Calculated elastic constant C11 and longitudinal speed of sound for elemental crystals

For 13 elemental crystals the calculated elastic constant C11 and longitudinal speed of sound are given below. The calculations used SevenNet-l3i5 and were run in SevenNet.

```
crystal  structure  C11 (GPa)  longitudinal speed of sound (km/s)
Cr             bcc      342.6                                 7.1
Ni             fcc      282.9                                 6.1
Al             hcp      116.1                                 6.0
Rh             fcc      347.2                                 5.8
Re             fcc      455.1                                 4.9
W              bcc      455.5                                 4.8
As           Pm-3m      223.7                                 4.8
Fe             bcc      134.7                                 4.7
Ge         diamond       92.5                                 4.3
Ca             fcc       20.4                                 4.0
Sr             fcc       14.2                                 2.7
Sn          I4/mmm       44.5                                 2.6
Te          P3_121       29.2                                 2.4
```

Broadly, a higher longitudinal speed of sound comes with a higher elastic constant C11 in this table, although the pattern is not strict. Compare Ni and W: longitudinal speed of sound 6.1 km/s and 4.8 km/s, elastic constant C11 282.9 GPa and 455.5 GPa. Here the crystal with the higher longitudinal speed of sound has the lower elastic constant C11, against the trend. The longitudinal speed of sound is highest for Cr, with 7.1 km/s, and lowest for Te, with 2.4 km/s.